# Results for the degree of spin polarisation near the Fermi level and net spin moment per atom of crystals that contain tellurium

We calculated the degree of spin polarisation near the Fermi level and net spin moment per atom of 11 crystals that contain tellurium with PBE, using GPAW, and collected the results in the table below. The crystal structures had been relaxed with PBEsol before these calculations. The column for mean atomic mass followed from the composition alone and did not depend on the calculations.

| crystal | degree of spin polarisation (%) | mean atomic mass (u) | net moment per atom (μB) |
|---|---|---|---|
| TaVTe4 (P2/m) | 12.9 | 124 | 0.222 |
| TaCrTe4 (Cmmm) | 24.9 | 124 | 0.458 |
| CeTe (rock salt) | 75.9 | 134 | 0.475 |
| CrNiTe2 (P-3m1) | 36.0 | 91 | 0.657 |
| BaFeTeS (Pmm2) | 59.0 | 88 | 0.715 |
| CrCuTeSe (P3m1) | 67.1 | 81 | 0.758 |
| MnPdTe2 (P-3m1) | 17.5 | 104 | 0.868 |
| Cr3PtTe3Se (P3m1) | 45.1 | 102 | 1.209 |
| Fe2TeO (R-3m) | 48.5 | 64 | 1.540 |
| Mn4TeSeS2 (P-6m2) | 0.0 | 61 | 1.924 |
| MnTe (rock salt) | 35.7 | 91 | 2.100 |

Among these crystals, the net spin moment per atom was largest for MnTe, with 2.100 μB, and smallest for TaVTe4, with 0.222 μB. The data showed a general tendency for the mean atomic mass to be lower where the net spin moment per atom was larger. One deviation concerned Cr3PtTe3Se and BaFeTeS. Although Cr3PtTe3Se had the larger net spin moment per atom, with 1.209 μB against 0.715 μB, its mean atomic mass (102 u) was higher than that of BaFeTeS (88 u). A mean net spin moment per atom of 1.631 μB was found for the 3 crystals that contain manganese, and one of 0.754 μB for the rest.

Whether every crystal considered here can be synthesised was not addressed by these calculations, and some of them are known only in theory.